## Calculated surface energy and mean nearest-neighbour distance of films with (10-10) faces

Below are the surface energy and mean nearest-neighbour distance of 15 films with (10-10) faces. The values are results of PBEsol calculations carried out with GPAW 26.7.0.

| crystal | crystal structure | film | surface energy (J/m²) | mean nearest-neighbour distance (Å) |
|---|---|---|---|---|
| Ru2B3(10-10) | P6_3/mmc | 10.0 Å | 2.9 | 2.004 |
| Sc5AlN6(10-10) | P31m | 5.4 Å | 1.6 | 2.014 |
| ZrNbC2(10-10) | R-3m | 5.6 Å | 3.7 | 2.067 |
| WN(10-10) | NiAs type | 4.9 Å | 1.5 | 2.105 |
| MoC(10-10) | NiAs type | 10.0 Å | 2.5 | 2.133 |
| Co2Cu(10-10) | P-3m1 | 4.3 Å | 2.6 | 2.332 |
| Ti3Be2Ga(10-10) | P-3m1 | 7.3 Å | 2.2 | 2.455 |
| In3Ni2(10-10) | P-3m1 | 3.8 Å | 1.4 | 2.479 |
| AlP(10-10) | NiAs type | 9.3 Å | 1.2 | 2.485 |
| CuRu(10-10) | R-3m | 6.0 Å | 2.5 | 2.517 |
| ScAuGe(10-10) | P6_3mc | 11.2 Å | 1.7 | 2.657 |
| CdTe(10-10) | wurtzite | 4.0 Å | 0.2 | 2.739 |
| AlGa(10-10) | R-3m | 8.3 Å | 0.8 | 2.761 |
| CsTaTe3(10-10) | P6_3/mmc | 13.8 Å | 0.1 | 2.984 |
| In(10-10) | hcp | 8.7 Å | 0.4 | 3.230 |

ZrNbC2(10-10) has the highest surface energy (3.7 J/m²) and CsTaTe3(10-10) the lowest (0.1 J/m²). There is a tendency for the mean nearest-neighbour distance to be smaller in crystals whose surface energy is higher. This does not hold for CuRu(10-10) and WN(10-10): CuRu(10-10) has the higher surface energy of the two, 2.5 J/m² compared with 1.5 J/m², while its mean nearest-neighbour distance of 2.517 Å is larger than the 2.105 Å of WN(10-10).